# Data set of mean nearest-neighbour distance and Poisson's ratio for crystals that contain caesium

This data set lists the mean nearest-neighbour distance and Poisson's ratio of 14 crystals that contain caesium, all calculated with CHGNet 0.3.0 in the chgnet package.

| crystal | structure | mean nearest-neighbour distance (Å) | Poisson's ratio |
|---|---|---|---|
| Cs3ScV2O8 | P-3m1 | 2.071 | 0.32 |
| Cs2KScV2O8 | P3m1 | 2.045 | 0.32 |
| Cs2SnF6 | P-3m1 | 2.278 | 0.34 |
| CsYWMoO8 | P3m1 | 1.968 | 0.27 |
| CsGaRu2O6 | P4/mmm | 1.991 | 0.33 |
| CsGeI3 | cubic perovskite | 3.258 | 0.41 |
| CsK2ScV2O8 | P-3m1 | 2.014 | 0.28 |
| CsRbSiF6 | F-43m | 2.043 | 0.35 |
| CsSnF3 | cubic perovskite | 2.580 | 0.33 |
| CsMnF3 | cubic perovskite | 2.370 | 0.35 |
| Cs2AuPtF6 | Fm-3m | 2.334 | 0.48 |
| CsGaTc2O6 | P4/mmm | 2.003 | 0.31 |
| Cs2NiF6 | Fm-3m | 2.122 | 0.40 |
| CsRbGeF6 | F-43m | 2.143 | 0.35 |

Crystals with a larger mean nearest-neighbour distance mostly have a higher Poisson's ratio as well, though not in every case. Compare CsSnF3 with Cs2NiF6. Although CsSnF3 has the larger mean nearest-neighbour distance (2.580 Å, against 2.122 Å for Cs2NiF6), its Poisson's ratio of 0.33 is lower than the 0.40 of Cs2NiF6.

With a mean nearest-neighbour distance of 2.370 Å for CsMnF3 and 2.334 Å for Cs2AuPtF6, the two are close in this respect. Their Poisson's ratio, however, differs clearly, at 0.35 against 0.48. CsGeI3 has the largest mean nearest-neighbour distance in this set, 3.258 Å, while CsYWMoO8 has the smallest, 1.968 Å.

Whether each of these crystals can be made is not something these calculations can show. Some exist only on paper.